## The work function, surface energy and mean nearest-neighbour distance of films with (001) faces as calculated

The table below lists the work function, surface energy and mean nearest-neighbour distance of 9 films with (001) faces, as I calculated them with PBE in CP2K.

| crystal | crystal structure | film | work function (eV) | surface energy (J/m²) | mean nearest-neighbour distance (Å) |
|---|---|---|---|---|---|
| LaC2(001) | I4/mmm | 6.6 Å | 3.91 | 0.82 | 1.69 |
| TiN(001) | rock salt | 8.4 Å | 2.86 | 1.32 | 2.05 |
| Ti2N(001) | I4_1/amd | 6.6 Å | 3.42 | 1.92 | 2.06 |
| AlNi(001) | P2_13 | 6.9 Å | 4.53 | 1.82 | 2.40 |
| NbPS(001) | Immm | 5.9 Å | 5.16 | 1.41 | 2.46 |
| TiSi(001) | Pnma | 7.4 Å | 3.97 | 2.44 | 2.46 |
| Pd2SiGe(001) | P2_1 | 10.7 Å | 4.30 | 0.63 | 2.46 |
| HfGe2(001) | Cmcm | 7.5 Å | 4.11 | 1.15 | 2.67 |
| Pt2Mo(001) | Immm | 4.2 Å | 5.62 | 2.47 | 2.77 |

As a rule, the mean nearest-neighbour distance and the work function rise together in this table, though not in every case. One deviation concerns TiSi(001) and AlNi(001): with 2.46 Å against 2.40 Å, TiSi(001) has the larger mean nearest-neighbour distance, yet its work function, 3.97 eV, is smaller than the 4.53 eV of AlNi(001). The mean nearest-neighbour distance ranges from 1.69 Å for LaC2(001) to 2.77 Å for Pt2Mo(001).